## Work function and surface energy for a set of films with (001) faces that contain nitrogen

The following table gathers calculated work function and surface energy for 17 films with (001) faces that contain nitrogen. The calculations were performed in Quantum ESPRESSO at the PBE level.

```
crystal        crystal structure    film  work function (eV)  surface energy (J/m²)
ScBN2(001)                  C2/m   4.9 Å               4.521                   0.37
YInN2(001)              I4_1/amd   7.0 Å               3.969                   0.95
Hf2TiN3(001)              I4/mmm  20.2 Å               2.367                   1.15
Ti6CN5(001)                 Cmmm   6.4 Å               2.922                   1.18
ScN(001)               rock salt  18.1 Å               3.597                   1.19
ZrHf2CN2(001)             I4/mmm   6.9 Å               2.458                   1.30
Ti2NbN3(001)              I4/mmm  12.9 Å               3.201                   1.32
ZrN(001)               rock salt   4.6 Å               2.584                   1.41
ScHf4N5(001)                I4/m   6.8 Å               2.220                   1.44
HfN(001)               rock salt   9.1 Å               2.276                   1.53
TaNb2CN2(001)               Immm   4.7 Å               3.527                   1.75
YIn2N3(001)                 Immm   5.0 Å               4.895                   1.92
Ti4NbN5(001)                Immm  15.2 Å               3.050                   2.53
HfTi2N3(001)                Immm   9.3 Å               3.277                   2.58
ZrTi2N3(001)                Immm  13.9 Å               3.331                   2.71
HfTiN2(001)                 Pmmn  12.5 Å               3.639                   2.76
Sc2InN3(001)                Immm   4.8 Å               3.716                   2.88
```

The work function does not appear to follow the surface energy in any consistent way here. For the other crystals the mean work function is 3.069 eV, while for the 3 that contain indium it is 4.193 eV. The work function ranges from 2.220 eV for ScHf4N5(001) to 4.895 eV for YIn2N3(001).